Net spin moments per atom of crystals of space group P321 that contain oxygen

The net spin moments per atom of 10 crystals of space group P321 that contain oxygen were calculated with r2SCAN, using VASP 6.6.1, and are given in the table. Geometries come from an earlier relaxation with PBE+U. The mean atomic mass is fixed by the formula and is not a result of the runs.

```json
[
  {"crystal": "La3TiMn5O14", "net moment per atom (μB)": 0.87, "mean atomic mass (u)": 41.9},
  {"crystal": "Mn4Al2In3O14", "net moment per atom (μB)": 0.65, "mean atomic mass (u)": 36.6},
  {"crystal": "Ba3MnGe5O14", "net moment per atom (μB)": 0.22, "mean atomic mass (u)": 45.8},
  {"crystal": "Sr3MnSi5O14", "net moment per atom (μB)": 0.22, "mean atomic mass (u)": 29.7},
  {"crystal": "La3HfFe5O14", "net moment per atom (μB)": 0.22, "mean atomic mass (u)": 47.8},
  {"crystal": "La3TiFe5O14", "net moment per atom (μB)": 0.22, "mean atomic mass (u)": 42.1},
  {"crystal": "La3ZrFe5O14", "net moment per atom (μB)": 0.22, "mean atomic mass (u)": 44.0},
  {"crystal": "Ba3CoGe5O14", "net moment per atom (μB)": 0.13, "mean atomic mass (u)": 46.0},
  {"crystal": "Co2NiBi6O18", "net moment per atom (μB)": 0.11, "mean atomic mass (u)": 63.6},
  {"crystal": "Fe2Ge4Pb3O14", "net moment per atom (μB)": 0.00, "mean atomic mass (u)": 54.3}
]
```

The net spin moment per atom of La3TiMn5O14, 0.87 μB, is the largest in the table. That of Fe2Ge4Pb3O14, 0.00 μB, is the smallest. Crystals with a larger net spin moment per atom mostly have a lower mean atomic mass, with some exceptions. La3TiMn5O14 and Sr3MnSi5O14 go against this: La3TiMn5O14 has the larger net spin moment per atom (0.87 μB against 0.22 μB) but the higher mean atomic mass (41.9 u against 29.7 u). For the 4 crystals that contain manganese, mean net spin moment per atom is 0.49 μB. For all others it is 0.15 μB.